Table of formation energy, mean nearest-neighbour distance and density for crystals that contain cadmium

The table lists formation energy, mean nearest-neighbour distance and density for 18 crystals that contain cadmium, calculated with SevenNet-0+D3(BJ) in SevenNet 0.13.0. Mean atomic mass is taken from the formula alone.

\begin{tabular}{lrrrr}
\hline
crystal & formation energy (eV/atom) & mean nearest-neighbour distance (Å) & mean atomic mass (u) & density (g/cm³) \\
\hline
HgCdTe2 (P3m1) & -0.232 & 2.8314 & 142 & 6.73 \\
CdHg5Se6 (Pm) & -0.243 & 2.6706 & 132 & 7.46 \\
MgCdHg2Te4 (Pc) & -0.339 & 2.8024 & 131 & 6.30 \\
CdHg4Se5 (I-4m2) & -0.257 & 2.6721 & 131 & 7.39 \\
CdHg5Se5S (Pm) & -0.250 & 2.6090 & 129 & 7.43 \\
CdI2 (P6\_3mc) & -0.897 & 3.0029 & 122 & 5.69 \\
CdHg5SeS5 (Pm) & -0.267 & 2.5650 & 113 & 7.08 \\
ZnCdTe2 (Cm) & -0.376 & 2.6856 & 108 & 5.75 \\
ZnCdTe2 (P3m1) & -0.365 & 2.6924 & 108 & 5.73 \\
MnZnCd2Te4 (Cm) & -0.290 & 2.6974 & 107 & 5.60 \\
CdSe (wurtzite) & -0.568 & 2.6536 & 96 & 5.52 \\
Zn2BeCdTe2Se2 (Cmm2) & -0.484 & 2.4057 & 83 & 5.52 \\
CdSe3C (R-3c) & 0.185 & 2.0453 & 72 & 5.20 \\
ZnCd3SeS3 (P1) & -0.677 & 2.4505 & 72 & 4.89 \\
Zn2CdO3 (Cmc2\_1) & -1.337 & 2.0251 & 49 & 5.98 \\
Zn5CdO6 (Amm2) & -1.122 & 1.9034 & 45 & 5.03 \\
MgZnCdO3 (Cm) & -1.731 & 2.0195 & 42 & 5.15 \\
CdPO3 (R3) & -1.491 & 1.6998 & 38 & 3.78 \\
\hline
\end{tabular}

The largest mean nearest-neighbour distance belongs to CdI2 (3.0029 Å), the smallest mean nearest-neighbour distance to CdPO3 (1.6998 Å). Crystals with a higher mean atomic mass mostly have a larger mean nearest-neighbour distance, with some exceptions. Compare CdHg5Se5S and MnZnCd2Te4. CdHg5Se5S has a higher mean atomic mass (129 u vs 107 u), but its mean nearest-neighbour distance is smaller: 2.6090 Å vs 2.6974 Å.